## Calculated formation energy, elastic constant C13, shear modulus and transverse speed of sound of crystals of space group P3m1

The table lists formation energy, elastic constant C13, shear modulus and transverse speed of sound for 10 crystals of space group P3m1, calculated with PET-OMat-S in UPET 0.3.1.

```
crystal     formation energy (eV/atom)  C13 (GPa)  shear modulus (GPa)  transverse speed of sound (km/s)
CoCuAuSn                        0.1463       76.3                20.23                               1.4
NiRhRu                          0.0950      125.3               126.37                               3.4
CoNi2W2Si4                     -0.0291      155.3                51.72                               2.5
TiCo8W3                        -0.0607      135.2               101.65                               2.9
NiAuPdSn                       -0.0905       76.5                16.48                               1.2
Ta3NbAl8                       -0.2186       87.5                76.78                               3.2
Hf4PtSnC4                      -0.2259      106.3                29.30                               1.7
Ni5Pt3Si4                      -0.5094      125.5                51.65                               2.2
NbVN                           -0.8312      156.1                87.98                               3.5
Ta2NbCN2                       -0.9200      170.2               192.00                               4.0
```

Broadly, a crystal with a higher transverse speed of sound also has a higher shear modulus. One case against the tendency is Ta3NbAl8 versus TiCo8W3: transverse speed of sound 3.2 km/s against 2.9 km/s, but shear modulus 76.78 GPa against 101.65 GPa, so the shear modulus of Ta3NbAl8 is lower.